# Data memo: change in volume per atom, density of states near the Fermi level and distance to the site's neighbours of point defects in crystals that contain aluminium

Calculations with r2SCAN in VASP 6.6.1 gave the change in volume per atom, density of states near the Fermi level and distance to the site's neighbours shown below for 9 point defects in crystals that contain aluminium.

```
crystal,crystal structure,defect,change in volume (%),DOS within 0.4 eV of the Fermi level (states/eV per atom),mean distance to neighbours (Å)
Nb3Al,Pm-3n,12.5% Mg,0.62,1.2,2.957
HfAl,P4/mmm,25% Nb,-2.76,0.6,2.942
AlPt3,I4/mcm,"Ga-doped, cell of 32 atoms",0.20,0.5,2.774
Al,I4/mmm,"V-doped, cell of 36 atoms",-0.77,0.4,2.766
Al2CoRu,R-3m,"Zn-doped, cell of 32 atoms",1.21,0.4,2.728
Al10CoMo,R-3,10% Zn,-1.06,0.3,2.723
Al6CuPt2,P-3m1,4.17% Ge,0.07,0.3,2.791
Al3NiPt,P3m1,"Ir-doped, cell of 30 atoms",-0.15,0.2,2.608
Al5Rh4Ir,P4/m,"Hg-doped, cell of 30 atoms",2.06,0.2,2.690
```

The distance to the site's neighbours ranges from 2.608 Å for Ir-doped Al3NiPt to 2.957 Å for Nb3Al with 12.5% Mg. Crystals with a higher density of states near the Fermi level mostly have a larger distance to the site's neighbours as well. Compare V-doped Al and Al6CuPt2 with 4.17% Ge. The density of states near the Fermi level is 0.4 states/eV per atom for V-doped Al and 0.3 states/eV per atom for Al6CuPt2 with 4.17% Ge, and the distance to the site's neighbours is 2.766 Å for V-doped Al and 2.791 Å for Al6CuPt2 with 4.17% Ge. The crystal with the higher density of states near the Fermi level thus has the smaller distance to the site's neighbours, against the tendency.